For 18 crystals that contain cobalt, the c/a ratio, volume per atom and density were calculated with PBEsol. The calculations were performed with the unnamed plane-wave code, and the results are collected in the table. Unlike the other columns, the mean atomic mass is not obtained from the calculations but from the formula of each crystal.

| crystal | structure | c/a | mean atomic mass (u) | volume per atom (Å³) | density (g/cm³) |
|---|---|---|---|---|---|
| CoPt | P4/mmm | 1.377 | 127.01 | 12.9 | 16.29 |
| Co7W6 | R-3m | 5.385 | 116.58 | 12.4 | 15.62 |
| Co3W | P6_3/mmc | 0.802 | 90.16 | 11.2 | 13.43 |
| TaCo3 | R-3m | 3.635 | 89.44 | 11.6 | 12.86 |
| CoPtO2 | R-3m | 6.305 | 71.50 | 10.1 | 11.77 |
| HfCo7 | P4/mmm | 0.690 | 73.88 | 11.5 | 10.70 |
| Co3Mo | P6_3/mmc | 0.800 | 68.19 | 11.1 | 10.22 |
| CoSn | P6/mmm | 0.800 | 88.82 | 16.4 | 9.00 |
| MnCoGe | P6_3/mmc | 1.248 | 62.17 | 11.7 | 8.82 |
| CoPdO2 | R-3m | 6.254 | 49.34 | 10.1 | 8.13 |
| YCo5 | P6/mmm | 0.805 | 63.93 | 13.2 | 8.06 |
| Co2P | P-62m | 0.594 | 49.61 | 10.3 | 7.97 |
| CoAgO2 | P6_3/mmc | 4.308 | 49.70 | 10.7 | 7.71 |
| In2Co3S2 | R-3m | 2.556 | 67.22 | 15.1 | 7.37 |
| Ga3Co | P4_2/mnm | 1.031 | 67.03 | 15.1 | 7.36 |
| Co2Si | P4/nmm | 1.672 | 48.65 | 11.0 | 7.34 |
| LaCo2B2 | I4/mmm | 2.847 | 55.68 | 12.8 | 7.21 |
| SrCo2Ge2 | I4/mmm | 2.694 | 70.15 | 16.9 | 6.89 |

Of the crystals listed, CoPtO2 has the largest c/a ratio (6.305) and Co2P the smallest c/a ratio (0.594). When the crystals are compared by c/a ratio, no consistent trend in the volume per atom is observed.

Comparable values of the c/a ratio are obtained for Co3W and CoSn (0.802 and 0.800). Their volumes per atom, however, are clearly different: 11.2 Å³ for Co3W and 16.4 Å³ for CoSn. Among the crystals in the table, 3 contain oxygen. Their mean c/a ratio is 5.622, while that of the others is 1.796.